This page collects calculated values of distance to the site's neighbours and change in volume per atom for 9 point defects in crystals that contain iridium. All calculations were carried out in the unnamed plane-wave code with PBEsol.

```
crystal     crystal structure                                         defect  mean distance to neighbours (Å)  change in volume (%)
BaIn9Ir2               P6/mmm                     Sn-doped, cell of 24 atoms                            3.177                  0.57
Sc4Zn2CuIr               R-3m                     Ca-doped, cell of 32 atoms                            2.924                  1.26
Ir                        fcc                     Hf-doped, cell of 27 atoms                            2.717                  1.14
AlIr                CsCl type                                       6.25% Pb                            2.693                  2.85
VIr3               Cu3Au type                     Mn-doped, cell of 32 atoms                            2.692                 -0.07
CrIr3              Cu3Au type                     Ru-doped, cell of 32 atoms                            2.661                 -0.17
HfTiIr2Si4                 Pm  25% Zn, +2% biaxial strain in the (001) plane                            2.621                  0.48
LaGa2PtIr                Cmme                     Au-doped, cell of 30 atoms                            2.585                  0.54
Ba2IrO4                I4/mmm                     Al-doped, cell of 35 atoms                            1.965                 -0.87
```

There is a general tendency for the change in volume per atom to increase along with the distance to the site's neighbours, with some departures from it. A case that does not fit is the comparison of Sn-doped BaIn9Ir2 (distance to the site's neighbours 3.177 Å, change in volume per atom 0.57 %) with AlIr with 6.25% Pb (distance to the site's neighbours 2.693 Å, change in volume per atom 2.85 %), where the larger distance to the site's neighbours is accompanied by a smaller change in volume per atom. Of all entries, Sn-doped BaIn9Ir2 shows the largest distance to the site's neighbours (3.177 Å). At the other end stands Al-doped Ba2IrO4, with 1.965 Å.